For 18 crystals that contain calcium, we calculated density, shortest interatomic distance and volume per atom with PBEsol as implemented in the unnamed code, and the results are collected below.

| crystal | structure | density (g/cm³) | shortest distance (Å) | volume per atom (Å³) |
|---|---|---|---|---|
| Li2Ca | cubic Laves | 1.1 | 3.07 | 27.2 |
| CaSnS3 | cubic perovskite | 3.5 | 2.47 | 24.2 |
| CaF2 | fluorite | 3.3 | 2.35 | 13.3 |
| CaTiSe3 | cubic perovskite | 4.5 | 2.46 | 23.8 |
| CaIr2 | cubic Laves | 13.4 | 2.65 | 17.5 |
| CaO | NiAs type | 3.4 | 2.39 | 13.7 |
| CaSi2 | R-3m | 2.5 | 2.36 | 21.3 |
| CaCl2 | Pnnm | 2.2 | 2.72 | 27.4 |
| CaNi5 | P6/mmm | 7.0 | 2.39 | 13.1 |
| CaSi2 | I4_1/amd | 2.7 | 2.29 | 20.0 |
| Ca3As2 | P-3m1 | 3.3 | 2.88 | 27.1 |
| CaB6 | Pm-3m | 2.5 | 1.66 | 10.0 |
| Ca3P2 | Pm-3m | 2.1 | 2.62 | 28.8 |
| CaF2 | Pmc2_1 | 3.1 | 2.19 | 13.9 |
| CaNi2 | cubic Laves | 5.9 | 2.50 | 14.7 |
| Ca2RuO4 | Cmce | 4.8 | 1.91 | 12.2 |
| Ca3GeO | Pm-3m | 3.4 | 2.33 | 20.4 |
| CaVO3 | cubic perovskite | 4.4 | 1.88 | 10.6 |

The shortest interatomic distance and the volume per atom tend to go up together: where the shortest interatomic distance is larger, the volume per atom is mostly larger as well. The tendency does not hold for CaNi5 and CaSi2 (I4_1/amd). The shortest interatomic distance is 2.39 Å for CaNi5 and 2.29 Å for CaSi2 (I4_1/amd), while the volume per atom is 13.1 Å³ and 20.0 Å³ respectively, so the volume per atom of CaNi5 is smaller.